Table of crystals of space group P-6m2 that contain silver with their density, formation energy and mean nearest-neighbour distance

This covers 12 crystals of space group P-6m2 that contain silver. The density, formation energy and mean nearest-neighbour distance in the table were all obtained from PBEsol calculations in VASP. Calculations of this kind can't show whether all of these crystals can be made. A few of them exist only on paper so far.

```
crystal	density (g/cm³)	formation energy (eV/atom)	mean nearest-neighbour distance (Å)
InNi3CuAg	9.65	0.14	2.4830
InCu4Ag	9.39	0.12	2.5189
In3Ni6CuAg2	8.74	0.08	2.5196
Ca2Ag2TeC	5.58	0.08	2.6655
In6AgHg	8.62	0.04	3.1909
Sr2Ag2TeC	6.14	0.03	2.7258
Ba2Ag2TeC	6.60	0.01	2.7878
Al7Ag	3.77	0.01	2.8361
InAg2Sb	8.40	0.01	2.8066
Ag3Au3Sn2	13.04	-0.07	2.9261
RbIn6Ag4	7.75	-0.09	2.9358
In2Ag3Au3	13.34	-0.12	2.9055
```

Going up in formation energy, the mean nearest-neighbour distance mostly goes down: a higher formation energy tends to come with a smaller mean nearest-neighbour distance. A case that breaks the pattern is In6AgHg. Its formation energy is higher than that of Ba2Ag2TeC (0.04 eV/atom vs. 0.01 eV/atom), and still its mean nearest-neighbour distance is larger, 3.1909 Å against 2.7878 Å for Ba2Ag2TeC. The 3 crystals that contain copper have a mean formation energy of 0.11 eV/atom. The rest come to -0.01 eV/atom. For Ca2Ag2TeC 0.08 eV/atom, Sr2Ag2TeC 0.03 eV/atom, Ba2Ag2TeC 0.01 eV/atom, where only one element is replaced by the next one down its group, the formation energy decreases steadily. At the top end for formation energy is InNi3CuAg with 0.14 eV/atom. At the bottom is In2Ag3Au3 with -0.12 eV/atom.